**Crystals of three elements: calculated effective electron mass and minimum direct gap**

Below are effective electron mass and minimum direct gap of 6 crystals of three elements. They come from PBE calculations run in CP2K 2026.2. These calculations start from structures already relaxed with rev-vdW-DF2. The formula of each crystal fixes its mean atomic mass. The calculations play no part in it.

| crystal | structure | mean atomic mass (u) | electron mass (mₑ) | minimum direct gap (eV) |
|---|---|---|---|---|
| Ge3SnSe4 | Pm | 81.6 | 0.2 | 0.82 |
| Y2Ge2O5 | P-3m1 | 44.8 | 0.4 | 0.89 |
| HfPtS4 | P2/m | 83.6 | 0.4 | 0.96 |
| Sc2Ge2O5 | P-3m1 | 35.0 | 0.6 | 1.00 |
| GaSBr | Pmmn | 60.6 | 0.7 | 1.50 |
| WMoO6 | Pmc2_1 | 47.0 | 0.8 | 2.33 |

Sorting by the effective electron mass roughly sorts the crystals by the minimum direct gap as well, in the same direction.